### Crystals of space group P1 and their calculated static permittivity, formation energy and electronic permittivity

Listed below are 11 crystals of space group P1 together with their static permittivity, formation energy and electronic permittivity. These quantities were computed at the r2SCAN level, and the unnamed code was used for all calculations.

| crystal | static relative permittivity | formation energy (eV/atom) | electronic relative permittivity |
|---|---|---|---|
| TiSiGeSnO8 | 5.26 | -2.3355 | 2.645 |
| Ag2H6SeSO10 | 6.53 | -0.9244 | 2.676 |
| Si3GeN4O2 | 6.20 | -1.5352 | 3.344 |
| Li2AlInSeS3 | 7.30 | -1.2800 | 4.500 |
| Cs3KTl4O4 | 10.37 | -1.0818 | 4.554 |
| CsK3Tl4O4 | 9.86 | -1.0840 | 4.569 |
| GeSnSeS3 | 8.61 | -0.4103 | 5.486 |
| MgGa2TeSe3 | 9.19 | -0.8437 | 6.298 |
| Ge3Se4O2 | 10.42 | -0.6488 | 6.382 |
| ZnBeTeSe | 9.33 | -0.6295 | 6.737 |
| Zn3Be3Te4Se2 | 9.30 | -0.5902 | 6.956 |

Of all entries, GeSnSeS3 shows the highest formation energy (-0.4103 eV/atom) and TiSiGeSnO8 the lowest (-2.3355 eV/atom). In most cases, the electronic permittivity is higher where the formation energy is higher. This tendency does not hold for Ag2H6SeSO10 and Li2AlInSeS3. Although Ag2H6SeSO10 has the higher formation energy of the two (-0.9244 eV/atom against -1.2800 eV/atom), its electronic permittivity, 2.676, is lower than that of Li2AlInSeS3, 4.500. When the crystals are grouped, the 7 that contain selenium show a mean formation energy of -0.7610 eV/atom, while the remainder show -1.5091 eV/atom.